The densities of states near the Fermi level of selected crystals that contain silicon, as calculated

For 12 crystals that contain silicon, we report the densities of states near the Fermi level as obtained from calculations with r2SCAN, run in the unnamed code. Structural relaxation was done in a separate, earlier step with PBEsol, and the values here were computed on the resulting structures. The mean atomic mass is included for reference and comes from the formula, not from the calculations.

| crystal | mean atomic mass (u) | DOS within 0.2 eV of the Fermi level (states/eV per atom) |
|---|---|---|
| NbNiSi (half-Heusler) | 59.9 | 0.87 |
| Nb3Co3Si2GeSn (Pm) | 70.3 | 0.76 |
| Co4SiGe3 (Cm) | 60.2 | 0.47 |
| Ta3PtSi4 (Pm) | 106.3 | 0.46 |
| Nb3PtSi4 (Pm) | 73.3 | 0.45 |
| Ti3NiSi4 (Pm) | 39.3 | 0.44 |
| TaSi3Ge2C2 (P3m1) | 54.3 | 0.39 |
| TaSiC2 (R3m) | 58.3 | 0.36 |
| HfTiSi4 (F222) | 56.4 | 0.31 |
| Ni3RuSi4 (Pm) | 48.7 | 0.20 |
| TaSi4C5 (Imm2) | 35.3 | 0.18 |
| CoNiSi4 (R-3m) | 38.3 | 0.17 |

The density of states near the Fermi level ranges from 0.17 states/eV per atom for CoNiSi4 up to 0.87 states/eV per atom for NbNiSi. In general, the density of states near the Fermi level follows the mean atomic mass: where the mean atomic mass is higher, the density of states near the Fermi level is usually higher too. One departure from this trend is Ta3PtSi4: its mean atomic mass of 106.3 u is higher than that of NbNiSi (59.9 u), yet its density of states near the Fermi level, 0.46 states/eV per atom, is lower than the 0.87 states/eV per atom of NbNiSi. The mean density of states near the Fermi level is 0.69 states/eV per atom among the 3 crystals that contain niobium and 0.33 states/eV per atom among the rest. With mean atomic masses of 59.9 u and 60.2 u, NbNiSi and Co4SiGe3 are almost alike in this respect, yet their densities of states near the Fermi level differ clearly, at 0.87 states/eV per atom and 0.47 states/eV per atom.